Outward shift of the neighbours and defect formation energy for a set of point defects in crystals that contain arsenic

The table lists the outward shift of the neighbours and defect formation energy of 11 point defects in crystals that contain arsenic. All values were calculated with PBE in VASP.

```
crystal,crystal structure,defect,mean outward shift of neighbours (Å),defect formation energy (eV)
In2SbAs,R-3m,"As-on-Sb antisite, cell of 28 atoms",-0.153,0.0
AlFe6AsN2,I-42m,"Al-on-Fe antisite (13-fold site), cell of 40 atoms",0.045,0.7
GaAs,zinc blende,"As-on-Ga antisite, cell of 32 atoms",0.125,1.2
Al3Ga2Sb4As,R3m,"Sb-on-Al antisite (site 2 of 3), cell of 30 atoms",0.255,1.6
NiAsSe,P2_13,"Ni vacancy, cell of 23 atoms",-0.005,1.7
TaWAs4,Cm,"As-on-W antisite, cell of 36 atoms",0.085,1.7
Al6As5P,Cm,"As vacancy (site 3 of 5), cell of 23 atoms",-0.170,3.7
Al2AsP,P3m1,"As vacancy, cell of 35 atoms",-0.131,3.9
Ga4AsP3,P-43m,"Ga vacancy, cell of 31 atoms",-0.120,4.0
Al2GaAs2P,Imm2,"Ga vacancy, cell of 29 atoms",-0.071,4.1
TaAsO5,P4/nmm,"O vacancy (next to 2 Ta), cell of 27 atoms",0.107,6.5
```

The O vacancy in TaAsO5 has the highest defect formation energy in the table, 6.5 eV. The lowest defect formation energy belongs to the As-on-Sb antisite in In2SbAs, at 0.0 eV. The defect formation energy does not follow the outward shift of the neighbours in any consistent way here. Splitting the table helps here. The 4 crystals that contain phosphorus have a mean defect formation energy of 3.9 eV, the others one of 1.9 eV. The defects are neutral. Their energies are for atoms exchanged with the pure elements.